Elastic constant C12, Poisson's ratio and elastic constant C44 of crystals of space group P-3m1 that contain antimony

For 9 crystals of space group P-3m1 that contain antimony, I computed the elastic constant C12, Poisson's ratio and elastic constant C44 with UPET at the PET-OMat-S level, and the results are collected in the following table.

```
crystal     C12 (GPa)  Poisson's ratio  C44 (GPa)
NbMnSb2         57.22           0.2573      103.9
TiCrSb2         59.70           0.2737       82.6
NaLi2LaSb2      16.63           0.1884       31.7
ZnNiSb2         54.56           0.3239       28.9
BaCaLi2Sb2      14.39           0.1883       26.0
NiAuSb2         68.50           0.3554       25.0
FeHgSb2         26.64           0.2716       22.1
CuAuSb2         69.82           0.3894       18.9
Mg3Sb2          38.18           0.3458       13.9
```

CuAuSb2 has the highest Poisson's ratio in the table, at 0.3894, while BaCaLi2Sb2 has the lowest, at 0.1883. A higher elastic constant C12 usually goes together with a higher Poisson's ratio in this table. The tendency does not hold for NbMnSb2 and Mg3Sb2. The elastic constant C12 is 57.22 GPa for NbMnSb2 and 38.18 GPa for Mg3Sb2, so it is higher for NbMnSb2, whereas the Poisson's ratio of NbMnSb2 (0.2573) is lower than that of Mg3Sb2 (0.3458).